**Films that contain indium: calculated minimum direct gap, ionisation energy and electron affinity**

The minimum direct gap, ionisation energy and electron affinity of 10 films that contain indium were calculated with HSE06@PBE, using GPAW 26.7.0, and are collected in the table. Structural relaxation preceded the calculations and was carried out with r2SCAN.

```
crystal           crystal structure    film  minimum direct gap (eV)  ionisation energy (eV)  electron affinity (eV)
In3AsP2(11-20)                 P3m1   4.2 Å                    2.405                    5.67                    3.33
Ga2InAs2P(100)                 Imm2   4.1 Å                    2.514                    5.71                    3.33
AlGaInAs3(11-20)               P3m1   4.1 Å                    2.455                    5.75                    3.34
MgHfIn2O6(11-20)              P-3m1   5.2 Å                    3.310                    6.78                    3.47
Ga2InAsP2(010)                   Cm   8.0 Å                    2.023                    5.60                    3.70
AlInO3(10-10)              P6_3/mmc  11.4 Å                    3.031                    6.81                    3.85
AgInTe2(110)                  I-42d   9.1 Å                    1.773                    5.66                    3.89
AlInAs2(100)                 Pmn2_1   6.2 Å                    1.175                    5.60                    4.42
In2O3(0001)                    R-3c   9.7 Å                    2.798                    7.47                    4.68
GaInAg2Se4(100)                 I-4   9.0 Å                    1.629                    6.27                    4.80
```

A higher ionisation energy generally goes with a larger minimum direct gap in this set. GaInAg2Se4(100) and In3AsP2(11-20) depart from this tendency. GaInAg2Se4(100) has the higher ionisation energy (6.27 eV against 5.67 eV), yet its minimum direct gap (1.629 eV) is smaller than that of In3AsP2(11-20) (2.405 eV).

The 3 crystals that contain oxygen have a mean ionisation energy of 7.02 eV, the others one of 5.75 eV. For In3AsP2(11-20) and AlInAs2(100), the ionisation energy is almost the same (5.67 eV versus 5.60 eV), whereas the minimum direct gap differs distinctly (2.405 eV versus 1.175 eV).